PBE+U calculations performed in VASP provide the volume per atom and maximum atomic spin moment of the 16 crystals that contain germanium collected here.

| crystal | structure | volume per atom (Å³) | max. spin moment of an atom (μB) |
|---|---|---|---|
| MnTl6Ge2F18 | P-3m1 | 19.9 | 2.97 |
| Gd4Ga6FeGe6 | Im-3m | 19.2 | 6.91 |
| K6CoGe2O8 | P-1 | 19.0 | 2.66 |
| Gd3Al2Pt4Ge2 | Cmcm | 20.4 | 6.96 |
| SrEu3Si2Ge6 | C2 | 25.2 | 6.75 |
| Eu2Zn3Ge | Pmc2_1 | 23.0 | 6.74 |
| Gd3Hg4Ge | I4/mcm | 25.4 | 7.00 |
| EuGeN2 | Cmce | 15.4 | 6.73 |
| Gd2InGe2 | P4/mbm | 23.8 | 6.95 |
| K3CrGe2O7 | C2/c | 18.1 | 2.92 |
| Ba2EuGe2 | P4_32_12 | 33.2 | 6.77 |
| EuMn6Ge2Sn4 | P6/mmm | 17.1 | 6.74 |
| Cs6MnGe2O8 | P-1 | 24.4 | 4.56 |
| Y2CoGe2O8 | P1 | 12.2 | 2.69 |
| SrV2GeO6 | Cc | 13.4 | 1.95 |
| LiFeGe2O6 | C2/c | 11.3 | 4.32 |

No crystal in the table exceeds the volume per atom of Ba2EuGe2 (33.2 Å³), and none falls below that of LiFeGe2O6 (11.3 Å³). Volume per atom and maximum atomic spin moment are positively correlated in this set: crystals whose volume per atom is larger mostly have a larger maximum atomic spin moment. Cs6MnGe2O8 and Gd4Ga6FeGe6 run counter to this tendency. With 24.4 Å³, Cs6MnGe2O8 has a larger volume per atom than Gd4Ga6FeGe6 with 19.2 Å³, but a smaller maximum atomic spin moment: 4.56 μB compared with 6.91 μB.